Listed here are 14 films that contain nickel with their density of states near the Fermi level and work function. These are calculated values, obtained with r2SCAN in VASP 6.6.1, not measurements. All structures were first relaxed with PBEsol. Only then were the listed properties calculated, with a different method.

| crystal | crystal structure | film | DOS within 0.2 eV of the Fermi level (states/eV per atom) | work function (eV) |
|---|---|---|---|---|
| Fe3Ni2(0001) | R-3m | 4.0 Å | 0.92 | 4.51 |
| In2Ni3Au(100) | I4mm | 3.9 Å | 0.92 | 4.53 |
| CoNiCu(11-20) | P3m1 | 3.7 Å | 0.68 | 4.35 |
| NiCu2(100) | Immm | 6.2 Å | 0.67 | 4.51 |
| NiPd2IrSi2(11-20) | P3m1 | 4.0 Å | 0.66 | 4.80 |
| BaNi2As2(001) | C2/m | 11.7 Å | 0.61 | 4.22 |
| InNi2Bi(100) | Pmn2_1 | 8.1 Å | 0.60 | 4.31 |
| Al5NiCuPt2(11-20) | P3m1 | 8.1 Å | 0.49 | 4.57 |
| Al5Ni4Pt(110) | P4/mmm | 6.1 Å | 0.46 | 4.84 |
| In3NiPd(11-20) | P3m1 | 6.7 Å | 0.46 | 4.40 |
| NiRuGe4(11-20) | R-3m | 4.1 Å | 0.43 | 4.55 |
| Ni3IrSi4(001) | – | 9 Å, Ir at the surface | 0.39 | 4.88 |
| CoNiSiGe(010) | Pmc2_1 | 17.4 Å | 0.33 | 4.36 |
| NiSi2(110) | fluorite | 3.8 Å | 0.29 | 4.50 |

In this table the work function and the density of states near the Fermi level show no clear relation to each other. The largest work function in the table belongs to Ni3IrSi4(001) (4.88 eV). The smallest work function belongs to BaNi2As2(001) (4.22 eV). CoNiCu(11-20) and CoNiSiGe(010) have nearly the same work function (4.35 eV and 4.36 eV), but clearly different densities of states near the Fermi level: 0.68 states/eV per atom and 0.33 states/eV per atom.